**Crystals that contain antimony: estimated Vickers hardness, transverse speed of sound and elastic constant C12**

Below are the calculated estimated Vickers hardness, transverse speed of sound and elastic constant C12 of 16 crystals that contain antimony. All values were obtained with MACE-MPA-0 in MACE 0.3.16.

| crystal | estimated Vickers hardness (GPa) | transverse speed of sound (km/s) | C12 (GPa) |
|---|---|---|---|
| GaIn3Sb4 (R3m) | 3 | 1.856 | 29.42 |
| In6SbAs5 (P3m1) | 3 | 1.885 | 35.54 |
| GaInSb2 (R3m) | 3 | 1.972 | 30.05 |
| AlGaIn2Sb4 (P-4m2) | 3 | 2.002 | 19.39 |
| Ga2InBSb4 (P3m1) | 3 | 2.035 | 36.46 |
| Ga2InSb3 (R3) | 4 | 2.083 | 34.88 |
| Al2InSb3 (P3m1) | 3 | 2.152 | 31.21 |
| Al2Ga3InSb6 (P3m1) | 4 | 2.178 | 31.87 |
| Ga2InSbAs2 (I-4m2) | 4 | 2.180 | 20.39 |
| In4SbP3 (P-43m) | 4 | 2.189 | 48.83 |
| AlGa2Sb3 (I-4m2) | 4 | 2.277 | 20.36 |
| Ga4Sb3P (P-43m) | 4 | 2.336 | 42.06 |
| Al2Ga2Sb3As (P-4m2) | 4 | 2.384 | 23.76 |
| AlGa2SbAs2 (I-4m2) | 4 | 2.472 | 21.19 |
| Al4Sb3As (P-43m) | 4 | 2.568 | 43.47 |
| Al2Ga3SbP4 (R3m) | 5 | 3.078 | 49.47 |

Of the crystals listed, Al2Ga3SbP4 has the highest transverse speed of sound (3.078 km/s) and GaIn3Sb4 the lowest transverse speed of sound (1.856 km/s). The estimated Vickers hardness is mostly higher where the transverse speed of sound is higher, though not in every case. The tendency does not hold for Al2InSb3 and Ga2InSb3. Although Al2InSb3 has the higher transverse speed of sound, 2.152 km/s compared with 2.083 km/s, its estimated Vickers hardness of 3 GPa is lower than the 4 GPa of Ga2InSb3. The 10 crystals that contain indium have a mean transverse speed of sound of 2.053 km/s, the others one of 2.519 km/s.